Using PBE in SIESTA 5.4.2, mean nearest-neighbour distance, minimum direct gap, effective hole mass and density were calculated for 7 crystals of three elements, and the table gives the results.

```
crystal  structure  mean nearest-neighbour distance (Å)  minimum direct gap (eV)  hole mass (mₑ)  density (g/cm³)
YAlO3     P6_3/mmc                                1.953                    3.878             1.2             4.50
HfSO         P2_13                                2.252                    3.494             0.6             8.11
InAlN2          Cm                                1.981                    1.176             0.4             5.31
Ga3InP4         Pm                                2.420                    0.875             0.2             4.10
Cd4HgS5      I-4m2                                2.576                    0.801             0.3             5.10
ZrHfS4        Pmmn                                2.546                    0.768             0.4             5.32
CsGeI3      P4/mbm                                3.237                    0.635             0.1             4.42
```

As a rule, a larger minimum direct gap goes with a smaller mean nearest-neighbour distance in this table. Against the trend, the mean nearest-neighbour distance of HfSO (2.252 Å) is larger than that of InAlN2 (1.981 Å), even though the minimum direct gap of HfSO is larger, 3.494 eV against 1.176 eV. CsGeI3 shows the largest mean nearest-neighbour distance here (3.237 Å), YAlO3 the smallest (1.953 Å).